For 9 crystals of space group P1, the table gives the density and Young's modulus as calculated with PET-OMat-S+D3(BJ) in UPET. Mean atomic masses are taken from the formulas, not from the calculations.

```json
[
  {"crystal": "Si2GeSn3C4", "density (g/cm³)": 5.8, "mean atomic mass (u)": 53, "Young's modulus (GPa)": 217},
  {"crystal": "InCuTeS", "density (g/cm³)": 5.6, "mean atomic mass (u)": 85, "Young's modulus (GPa)": 53},
  {"crystal": "ScAlGa2In2N6", "density (g/cm³)": 5.6, "mean atomic mass (u)": 44, "Young's modulus (GPa)": 187},
  {"crystal": "Cd2GeSnAsP3", "density (g/cm³)": 5.0, "mean atomic mass (u)": 73, "Young's modulus (GPa)": 78},
  {"crystal": "AlGaInAs3", "density (g/cm³)": 4.9, "mean atomic mass (u)": 73, "Young's modulus (GPa)": 84},
  {"crystal": "Zn10Te3SeS6", "density (g/cm³)": 4.9, "mean atomic mass (u)": 65, "Young's modulus (GPa)": 76},
  {"crystal": "Mg3Zn5Te2Se6", "density (g/cm³)": 4.6, "mean atomic mass (u)": 71, "Young's modulus (GPa)": 51},
  {"crystal": "Mg3ZnTeSe3", "density (g/cm³)": 3.9, "mean atomic mass (u)": 63, "Young's modulus (GPa)": 42},
  {"crystal": "ZnCdAsPS6", "density (g/cm³)": 3.7, "mean atomic mass (u)": 48, "Young's modulus (GPa)": 40}
]
```

Crystals with a higher Young's modulus tend to have a higher density. One exception is AlGaInAs3, whose Young's modulus (84 GPa) is higher than that of InCuTeS (53 GPa) while its density (4.9 g/cm³) is lower than that of InCuTeS (5.6 g/cm³). In the table, the highest Young's modulus belongs to Si2GeSn3C4 (217 GPa) and the lowest Young's modulus to ZnCdAsPS6 (40 GPa). The mean Young's modulus is 52 GPa for the 4 crystals that contain zinc and 124 GPa for the others.